## Crystals of four elements: calculated effective hole mass, elastic constant C33 and shear modulus

In what follows, 15 crystals of four elements are compared by their effective hole mass, elastic constant C33 and shear modulus, all calculated with r2SCAN+rVV10 in the unnamed plane-wave code.

```
crystal      structure  hole mass (mₑ)  C33 (GPa)  shear modulus (GPa)
LaBiI2O2          P4mm             0.7       28.0                18.71
Cs2TiBr3Cl3        R3m             1.1       29.6                 8.33
GaIn3Se3S         P3m1             0.3       32.9                16.48
Ga3InTeSe3        P3m1             0.2       33.9                17.74
Mo2TeSeS2          R3m             1.0       47.7                34.77
WMoSe2S2         P-6m2             0.8       48.0                38.86
RbPb2AsBr2       P-6m2             0.4       61.4                13.81
AlGa2In2P5       I-4m2             0.2      124.1                44.45
AlGaSbAs           R3m             0.2      132.9                39.10
HfTiPb2O6         P4mm             0.5      149.6                57.25
TiSnPb2O6         P4mm             0.6      154.7                64.62
Y2ScAlO6         P-6m2             1.5      265.4                79.68
ScPb2SbO6       P4/mmm             0.6      306.1                91.58
ScAlGa2O6        P-6m2             0.8      342.7                58.86
YAlInN3           P3m1             0.7      410.5                98.32
```

The elastic constant C33 ranges from 28.0 GPa for LaBiI2O2 to 410.5 GPa for YAlInN3. A higher elastic constant C33 is, for the most part, accompanied by a higher shear modulus. Against this tendency, RbPb2AsBr2 has a higher elastic constant C33 than LaBiI2O2 (61.4 GPa against 28.0 GPa) but a lower shear modulus (13.81 GPa against 18.71 GPa). For the 3 crystals that contain scandium, the elastic constant C33 averages 304.7 GPa, whereas the other crystals average 104.4 GPa.